# Computed density, density of states near the Fermi level and mean nearest-neighbour distance across crystals that contain potassium

The table lists the density, density of states near the Fermi level and mean nearest-neighbour distance of 11 crystals that contain potassium, calculated with PBE in CP2K. Unlike the other columns, the mean atomic mass was not calculated but taken from the formula. Calculations such as these cannot show whether every crystal in the set can be made. Some are known only on paper.

| crystal | density (g/cm³) | mean atomic mass (u) | DOS within 0.2 eV of the Fermi level (states/eV per atom) | mean nearest-neighbour distance (Å) |
|---|---|---|---|---|
| KYCuO3 (Imm2) | 4.762 | 40 | 0.167 | 2.0812 |
| KAgPbN2 (P-4m2) | 5.438 | 76 | 1.046 | 2.5242 |
| KBiO3 (cubic perovskite) | 6.100 | 59 | 0.494 | 2.3387 |
| KSrNb2O6 (P4/mmm) | 5.075 | 41 | 0.183 | 2.1934 |
| KSn (Cmcm) | 3.102 | 79 | 0.468 | 3.3271 |
| RbKCu2F6 (Fm-3m) | 4.327 | 37 | 0.358 | 2.2330 |
| KYPt2Sb2 (Pmm2) | 8.568 | 127 | 0.335 | 2.8320 |
| KScNb2O6 (I-42m) | 4.869 | 37 | 0.617 | 2.1268 |
| KNbCuN2 (P-4m2) | 4.229 | 45 | 0.556 | 2.2490 |
| KTaSe3 (cubic perovskite) | 5.675 | 91 | 0.441 | 2.7685 |
| KNi2Se2 (I4/mmm) | 5.032 | 63 | 1.247 | 2.5999 |

The density of states near the Fermi level is highest for KNi2Se2 and lowest for KYCuO3. The density of states near the Fermi level does not follow the mean nearest-neighbour distance in any clear way here.